For 6 crystals that contain cobalt, the table gives Young's modulus and maximum zone-centre phonon frequency without LO shift. The values come from PET-OMat-S calculations that I run in UPET 0.3.1.

<table>
<tr><th>crystal</th><th>structure</th><th>Young's modulus (GPa)</th><th>max. phonon at Γ, no LO shift (cm⁻¹)</th></tr>
<tr><td>NdCoB2</td><td>Pmn2_1</td><td>124.0</td><td>1031</td></tr>
<tr><td>Co2PtO4</td><td>Imma</td><td>123.3</td><td>580</td></tr>
<tr><td>MnCoTe2S2</td><td>Pm</td><td>156.7</td><td>338</td></tr>
<tr><td>CoNi4Cu5</td><td>P-6m2</td><td>188.0</td><td>279</td></tr>
<tr><td>Fe2CoNi3Pt2</td><td>Pmm2</td><td>225.7</td><td>255</td></tr>
<tr><td>Mn3Co3Pt2</td><td>P4mm</td><td>183.5</td><td>252</td></tr>
</table>

Fe2CoNi3Pt2 has the highest Young's modulus in the table, 225.7 GPa, and Co2PtO4 the lowest, 123.3 GPa. Crystals with a higher maximum zone-centre phonon frequency without LO shift mostly have a lower Young's modulus, though not without exception. Against this tendency, NdCoB2 has a higher maximum zone-centre phonon frequency without LO shift than Co2PtO4 (1031 cm⁻¹ against 580 cm⁻¹) and yet a higher Young's modulus (124.0 GPa against 123.3 GPa).